### A computational survey of band gaps in crystals that contain phosphorus

This table collects PBE+D3(BJ) results for the band gaps of 10 crystals that contain phosphorus. I performed the calculations with SIESTA. All structures were relaxed with LDA prior to the calculations reported here. Unlike the other columns, the mean atomic mass requires no calculation and is derived from the formula alone.

```
crystal              mean atomic mass (u)  band gap (eV)
AlGaIn2As2P2 (Pmm2)                  67.3          1.084
GaIn2P3 (Imm2)                       65.4          1.210
Al3In2As3P2 (R3m)                    59.7          0.946
Ga4P3N (Amm2)                        48.2          0.000
Al2AsP (R3m)                         40.0          1.375
Al2Ga2P3N (Amm2)                     37.5          0.000
AlB3As2P2 (R3m)                      33.9          0.298
AlP (wurtzite)                       29.0          1.932
Al4P3N (Amm2)                        26.9          0.000
P3N5 (Imm2)                          20.4          2.571
```

Sorting the crystals by mean atomic mass reveals no clear pattern in the band gap.